PET-OMAD-S calculations performed in UPET provide the entropy at 298 K, Young's modulus, Poisson's ratio and basal-plane thermal expansion coefficient at 300 K of the 9 crystals that contain aluminium collected here.

```
crystal	structure	entropy at 298 K (J/(K·mol of atoms))	Young's modulus (GPa)	Poisson's ratio	basal-plane thermal expansion coefficient at 300 K (×10⁻⁶/K)
Ga3AlAs4	R3m	32.14	93.25	0.26	5.91
GaAlN2	P3m1	13.82	268.38	0.26	2.53
Al3Ag	I4/mmm	33.95	71.19	0.36	31.00
AlF3	R-3c	17.53	114.03	-0.01	32.68
AlB2N3	P3m1	6.33	474.48	0.22	3.50
AlAg	I4_1/amd	36.28	57.37	0.40	29.89
Al2PN	R-3m	19.28	146.22	0.35	16.09
Al2CuAg	P-6m2	35.13	88.79	0.36	47.34
ScAl2N3	P3m1	12.72	195.13	0.31	4.71
```

A higher Poisson's ratio is, for most entries, accompanied by a higher entropy at 298 K. Compared with AlF3, ScAl2N3 combines a higher Poisson's ratio (0.31 versus -0.01) with a lower entropy at 298 K (12.72 J/(K·mol of atoms) versus 17.53 J/(K·mol of atoms)), contrary to the tendency stated above. For the crystals that contain silver, 3 in number, the Poisson's ratio averages 0.37. The others average 0.23.